The table lists the elastic constant C12, density and Young's modulus of 13 crystals of space group Fm-3m, calculated with EAM in LAMMPS.

| crystal | C12 (GPa) | density (g/cm³) | Young's modulus (GPa) |
|---|---|---|---|
| Mg7Ti | 40.5 | 2.1 | 53.8 |
| Mg7Ta | 42.6 | 3.3 | 57.5 |
| Mg7Zr | 45.0 | 2.5 | 59.8 |
| Al7Ag | 73.9 | 3.7 | 72.6 |
| Cu7Au | 103.5 | 10.7 | 74.0 |
| Cu7Pd | 115.5 | 9.3 | 96.6 |
| Ni7Cu | 142.4 | 8.9 | 217.7 |
| Ni7Pd | 147.6 | 9.4 | 198.2 |
| CuAu7 | 153.9 | 18.3 | 91.5 |
| Pd7W | 154.8 | 12.7 | 110.7 |
| AgMo3 | 155.9 | 10.0 | 236.3 |
| NiAu7 | 157.2 | 18.3 | 94.0 |
| NiW3 | 171.7 | 16.8 | 301.3 |

NiW3 and Mg7Ti mark the two ends of the Young's modulus range, at 301.3 GPa and 53.8 GPa respectively. A higher Young's modulus is, for most entries, accompanied by a higher elastic constant C12.

One exception concerns Ni7Cu and NiAu7. The Young's modulus is higher for Ni7Cu (217.7 GPa) than for NiAu7 (94.0 GPa), whereas the elastic constant C12 is lower for Ni7Cu (142.4 GPa) than for NiAu7 (157.2 GPa). The comparison of Cu7Pd with CuAu7 also departs from the trend. Although the Young's modulus of Cu7Pd is higher (96.6 GPa compared with 91.5 GPa), its elastic constant C12 of 115.5 GPa is lower than the 153.9 GPa found for CuAu7. For the crystals that contain nickel, 4 in number, the Young's modulus averages 202.8 GPa. The others average 94.8 GPa.